Volumes per atom computed for crystals of space group C2

This file covers 13 crystals of space group C2. Their volumes per atom are results of calculations with PBE in VASP 6.6.1, not measured values. The mean atomic mass is not a calculated result. It follows directly from the chemical formula.

| crystal | mean atomic mass (u) | volume per atom (Å³) |
|---|---|---|
| Si3B5 | 17.29 | 10.87 |
| Mg5ZnO6 | 23.57 | 9.67 |
| Si5P2 | 28.91 | 19.13 |
| Al5As | 34.97 | 17.20 |
| HfSi2O6 | 36.74 | 16.12 |
| Be4Se3 | 38.99 | 18.19 |
| SeS | 55.52 | 29.05 |
| LiSe4 | 64.56 | 25.32 |
| Zn5BeSe6 | 67.48 | 22.53 |
| Ge | 72.63 | 25.37 |
| Ga2SnSe | 84.28 | 28.20 |
| AlGa3Sb4 | 90.40 | 30.13 |
| Pd2Bi2Te | 151.68 | 25.75 |

The volume per atom and the mean atomic mass broadly increase together: where the volume per atom is larger, the mean atomic mass is usually higher. SeS and Ge run against the tendency: with a volume per atom of 29.05 Å³ against 25.37 Å³, SeS has the larger volume per atom, whereas its mean atomic mass, 55.52 u against 72.63 u, is lower. Although their volume per atom is almost equal, 25.32 Å³ for LiSe4 and 25.75 Å³ for Pd2Bi2Te, the mean atomic mass differs markedly: 64.56 u against 151.68 u. Of the crystals listed, 3 contain silicon. Their mean volume per atom is 15.37 Å³, against 23.14 Å³ for the remainder.